The band gaps of 16 crystals that contain cadmium are listed below. They were computed with FLEUR, using PBEsol. The structures used here come from an earlier relaxation with HSE06. The mean atomic mass depends only on the formula, not on the calculations.

| crystal | mean atomic mass (u) | band gap (eV) |
|---|---|---|
| CdTe (wurtzite) | 120 | 0.6 |
| AlCdAgHgTe4 (I-4) | 120 | 0.4 |
| MnCdTe2 (P-4m2) | 106 | 0.3 |
| ZnCdPbSe3 (P3m1) | 104 | 1.0 |
| CdPbS2 (C2/m) | 96 | 0.6 |
| MgCdSe2 (P-4m2) | 74 | 1.4 |
| InCdPS (R3m) | 73 | 0.6 |
| CdS (P4_2/mnm) | 72 | 1.1 |
| CdGeP2 (I-42d) | 62 | 0.8 |
| GaCdCuS3 (Cm) | 57 | 0.2 |
| CdSnO3 (R-3) | 56 | 1.1 |
| ScCdPS (R3m) | 55 | 1.7 |
| AlCdPS (R3m) | 51 | 1.7 |
| ZrCdO3 (R-3) | 50 | 3.1 |
| Sc2CdO4 (R3m) | 38 | 2.2 |
| Mg5CdO6 (P-6m2) | 27 | 1.7 |

Of all crystals in the table, ZrCdO3 has the largest band gap, at 3.1 eV. The smallest band gap belongs to GaCdCuS3, at 0.2 eV. In most cases, a higher mean atomic mass goes with a smaller band gap. ZnCdPbSe3 does not fit the pattern when set beside GaCdCuS3. Its mean atomic mass is higher (104 u against 57 u). Its band gap is larger (1.0 eV against 0.2 eV). The same holds for MgCdSe2 and CdGeP2. The mean atomic mass of MgCdSe2 is 74 u, and that of CdGeP2 is 62 u. So MgCdSe2 has the higher mean atomic mass. But the band gap of MgCdSe2 is larger, with 1.4 eV against 0.8 eV. The mean band gap is 2.0 eV for the 4 crystals that contain oxygen. It is 0.9 eV for the remaining crystals. The band gaps here come from PBEsol. Such values are usually smaller than measured ones.